We look at the transverse speed of sound, bulk modulus and maximum zone-centre phonon frequency without LO shift of 9 crystals of three elements. The numbers are calculated, not measured. The method is rigid-ion Morse, and the program is LAMMPS 22 Jul 2025. Note the difference in origin: the mean atomic mass is set by the formula, while the other values are calculated.

| crystal | structure | mean atomic mass (u) | transverse speed of sound (km/s) | bulk modulus (GPa) | max. phonon at Γ, no LO shift (cm⁻¹) |
|---|---|---|---|---|---|
| TiSiO4 | C222_1 | 23.32 | 3.516 | 7.73 | 1057.47 |
| ZrSi2O6 | C2/c | 27.04 | 4.455 | 127.52 | 1031.75 |
| Al2SnO5 | Pnma | 31.58 | 3.838 | 143.33 | 940.48 |
| MgTiO3 | R3c | 24.03 | 5.170 | 194.77 | 822.01 |
| Mg4Zn3O7 | R-3m | 28.95 | 4.529 | 177.33 | 721.73 |
| MgZn4O5 | R-3m | 36.58 | 4.087 | 185.95 | 719.92 |
| CaZn2O3 | I-4m2 | 36.47 | 1.459 | 119.83 | 610.54 |
| BaSr4O5 | Immm | 56.78 | 2.683 | 70.73 | 457.67 |
| Ba4CaO5 | I4/m | 66.94 | 2.383 | 62.90 | 413.01 |

Of all crystals in the table, MgTiO3 has the highest bulk modulus, at 194.77 GPa. The lowest bulk modulus belongs to TiSiO4, at 7.73 GPa. A higher transverse speed of sound usually means a higher bulk modulus in this table. The link is a tendency, not an exact one. One exception is TiSiO4 against CaZn2O3. TiSiO4 has the higher transverse speed of sound (3.516 km/s against 1.459 km/s). Yet its bulk modulus is lower: 7.73 GPa against 119.83 GPa. Among the crystals that contain magnesium, 3 in all, the mean bulk modulus is 186.02 GPa. Among the remaining ones it is 88.67 GPa.